Calculated values of work function and density of states near the Fermi level are given below for 8 films with (110) faces. All were obtained with revPBE in VASP 6.6.1. The geometries were taken from an earlier relaxation with PBEsol.

| crystal | crystal structure | film | work function (eV) | DOS within 0.2 eV of the Fermi level (states/eV per atom) |
|---|---|---|---|---|
| CoSi2(110) | fluorite | 9.4 Å | 4.781 | 0.56 |
| Ti2HgSn(110) | Pmmm | 7.3 Å | 4.051 | 1.32 |
| WMoN(110) | Imma | 7.4 Å | 4.149 | 0.59 |
| Cd2SeS(110) | P4/mmm | 8.3 Å | 4.897 | 0.10 |
| Fe2PdPt(110) | Pmmm | 4.3 Å | 4.670 | 0.89 |
| MoB4(110) | Immm | 10.1 Å | 4.916 | 0.24 |
| TaC(110) | rock salt | 15.7 Å | 3.916 | 0.34 |
| PtRh(110) | P4/mmm | 9.6 Å | 5.243 | 1.88 |

No clear relation between the density of states near the Fermi level and the work function is found in this table. The largest work function in the table is found for PtRh(110) (5.243 eV), the smallest for TaC(110) (3.916 eV).